The following table contains calculated values of substitution energy and change in volume per atom for 14 point defects in crystals that contain osmium. The calculations were carried out in MACE 0.3.16 with MACE-MPA-0.

```
crystal    crystal structure                      defect  substitution energy (eV)  change in volume (%)
CsOs2O6                Fd-3m  Sr-doped, cell of 36 atoms                      -1.6                 -1.84
YOs2                P6_3/mmc  Hf-doped, cell of 36 atoms                      -0.1                 -0.64
OsSe2                   Pa-3   S-doped, cell of 24 atoms                      -0.1                 -0.93
OsS2                    Pa-3   P-doped, cell of 48 atoms                       0.0                  0.21
Os                       hcp  Pt-doped, cell of 36 atoms                       0.3                 -0.01
Ru3OsB8                 Amm2  Fe-doped, cell of 36 atoms                       0.5                 -0.83
CeOs4P12                Im-3  As-doped, cell of 34 atoms                       0.5                  0.80
ZrOsP                  P-62m   S-doped, cell of 27 atoms                       0.7                  0.09
HfOs2               P6_3/mmc  Ta-doped, cell of 36 atoms                       0.9                 -0.53
TaAlOs2              Heusler  Ga-doped, cell of 32 atoms                       1.0                  0.08
LaOs4P12                Im-3  Te-doped, cell of 34 atoms                       1.5                  2.12
LaOs4As12               Im-3  Ag-doped, cell of 34 atoms                       1.6                  1.42
ThOs2B2                 Fddd  Ba-doped, cell of 30 atoms                       2.4                  1.18
LiAgOs2O6                R32   C-doped, cell of 40 atoms                       2.7                  0.80
```

The substitution energy ranges from -1.6 eV for Sr-doped CsOs2O6 to 2.7 eV for C-doped LiAgOs2O6. It can be seen that change in volume per atom and substitution energy mostly rise together: the crystals with a larger change in volume per atom usually have a higher substitution energy. Not all crystals follow the trend, as P-doped OsS2 and Ta-doped HfOs2 show. The change in volume per atom is larger for P-doped OsS2 (0.21 % versus -0.53 %), but the substitution energy of P-doped OsS2, 0.0 eV, is lower than that of Ta-doped HfOs2, 0.9 eV. Only neutral defects are treated, and each energy is given relative to the pure elements with which atoms are exchanged.